We look at 17 point defects in crystals that contain palladium. Their distance to the site's neighbours and change in volume per atom were calculated with CHGNet 0.3.0. The code was the chgnet package.

```
crystal     crystal structure                                             defect  mean distance to neighbours (Å)  change in volume (%)
LaAl3Pd2               P6/mmm                                           5.56% In                             2.89                 1.211
LiMgPdSn                F-43m                                           12.5% In                             2.82                 0.871
Pd                        fcc                                           12.5% Re                             2.78                -1.803
LuInPd                  P-62m                                           11.1% Sn                             2.78                -0.130
FePd3              Cu3Au type                         Ga-doped, cell of 32 atoms                             2.76                 0.768
PdPt4                    C2/m  8.33% Ni, +0.5% biaxial strain in the (001) plane                             2.76                -1.530
PdPtSi2                P2_1/m                                           12.5% Ag                             2.75                 0.354
Ni3Pd              Cu3Au type                                           8.33% Au                             2.66                 4.316
Co2Pd                  I4/mmm                                           11.1% Cu                             2.64                -1.014
TiNbPd2Si2             Pmn2_1                                           12.5% As                             2.64                 0.850
PdS                    P4_2/m                         In-doped, cell of 32 atoms                             2.61                 2.422
Fe2NiPd                P4/mmm                                           12.5% Co                             2.61                 0.082
NiPdSi2                  Pmm2                                            6.25% C                             2.59                 0.183
CaPd2Ge2               I4/mmm                                             10% Ga                             2.54                 0.126
LaPd2Ge2                 Fmmm    25% Al, +1.6% biaxial strain in the (110) plane                             2.52                -0.136
CaPdF6                    R-3                         Lu-doped, cell of 32 atoms                             2.15                -0.423
CoPdO2                   R-3m                                             25% Fe                             1.98                -0.549
```

The largest distance to the site's neighbours in the table belongs to LaAl3Pd2 with 5.56% In. The smallest belongs to CoPdO2 with 25% Fe. Change in volume per atom does not tell us much about distance to the site's neighbours here. There is no clear pattern.